For 9 crystals of space group Imm2 I calculated the band gaps with rSCAN, running the calculations in VASP. The table lists the results. I took the crystal structures as relaxed with PBEsol and did not relax them again. Note on the mean atomic mass: it is derived from the formula, not from the calculations.

```
crystal       band gap (eV)  mean atomic mass (u)
Si2Ge2SnC               0.0                 55.36
Al2Ga3N5                3.1                 33.32
GaIn4Sb5                0.1                113.78
Al2Ga3As5               1.5                 63.77
Al2Ga3Sb5               0.8                 87.19
Al2Ga3P5                1.9                 41.80
CdHg2TeSe2              0.0                133.19
CoPt                    0.0                127.01
In2Sb2Te3Se3            0.0                109.29
```

Replacing one element by the next one down its group lowers the band gap each time: Al2Ga3N5 3.1 eV, Al2Ga3P5 1.9 eV, Al2Ga3As5 1.5 eV, Al2Ga3Sb5 0.8 eV. I see a tendency for crystals with a larger band gap to have a lower mean atomic mass, with some exceptions. This does not hold for GaIn4Sb5 and Si2Ge2SnC: GaIn4Sb5 has the larger band gap of the two, 0.1 eV against 0.0 eV, and still the higher mean atomic mass, 113.78 u against 55.36 u.